We look at 6 films that contain cadmium. Their electron affinity, minimum direct gap and ionisation energy were calculated with PBE+D4. The code was VASP. These calculations start from structures relaxed with PBEsol.

\begin{tabular}{lrrrrr}
\hline
crystal & crystal structure & film & electron affinity (eV) & minimum direct gap (eV) & ionisation energy (eV) \\
\hline
CsLaCdN2(100) & Cmc2\_1 & 7.4 Å & 2.18 & 0.31 & 2.5 \\
K2ZnCdBi2(11-20) & P-6m2 & 9.6 Å & 3.18 & 0.63 & 3.8 \\
CdSe(110) & zinc blende & 12.9 Å & 4.45 & 1.20 & 5.7 \\
Cd2SeS(11-20) & R3m & 8.4 Å & 4.23 & 1.59 & 5.8 \\
MgCdTe2(11-20) & P3m1 & 9.2 Å & 3.50 & 2.13 & 5.6 \\
MgCdSeS(11-20) & R3m & 4.2 Å & 3.57 & 2.64 & 6.2 \\
\hline
\end{tabular}

Ionisation energy and electron affinity tend to go together. Where the ionisation energy is higher, the electron affinity is usually larger too. Compare MgCdSeS(11-20) with CdSe(110). MgCdSeS(11-20) has the higher ionisation energy: 6.2 eV against 5.7 eV. Its electron affinity is smaller, though: 3.57 eV against 4.45 eV.

3 crystals here contain selenium. Their mean electron affinity is 4.08 eV. For the others, it is 2.95 eV. CdSe(110) and MgCdTe2(11-20) have nearly the same ionisation energy: 5.7 eV and 5.6 eV. Their electron affinity differs clearly: 4.45 eV against 3.50 eV.